Calculations with r2SCAN, performed in VASP 6.6.1, yield the formation energy and minimum direct gap of the 12 crystals of space group C2 listed below. The column of mean atomic masses does not derive from the calculations. It follows from the composition given by the formula.

| crystal | formation energy (eV/atom) | minimum direct gap (eV) | mean atomic mass (u) |
|---|---|---|---|
| Mg3Si2GeP6 | -0.4003 | 0.9 | 32 |
| Mg2Ge2Sb3P | -0.1818 | 0.9 | 74 |
| Al3GaRu2 | -0.7010 | 1.2 | 59 |
| Zn2Cd3Sn3O8 | -1.2553 | 1.3 | 60 |
| ZnCd2S3 | -0.8481 | 1.8 | 64 |
| Zr3Si3N8 | -1.3848 | 2.0 | 34 |
| Rb2GePbO4 | -1.6280 | 3.1 | 64 |
| MgGe2SnO7 | -2.0730 | 3.4 | 36 |
| TaNb3Ga4O16 | -2.6390 | 3.8 | 41 |
| Li4TiCO6 | -2.3789 | 4.7 | 15 |
| Li4ZrCO6 | -2.3880 | 5.0 | 19 |
| Li4HfCO6 | -2.4158 | 5.0 | 26 |

- The mean minimum direct gap is 4.9 eV over the 3 crystals that contain carbon and 2.0 eV over the remaining ones.
- A larger minimum direct gap goes, as a rule, with a lower formation energy.
- A counterexample is provided by Li4ZrCO6 and TaNb3Ga4O16. The minimum direct gap is 5.0 eV for Li4ZrCO6 and 3.8 eV for TaNb3Ga4O16, so that of Li4ZrCO6 is larger. The formation energy is -2.3880 eV/atom for Li4ZrCO6 and -2.6390 eV/atom for TaNb3Ga4O16, so that of Li4ZrCO6 is higher.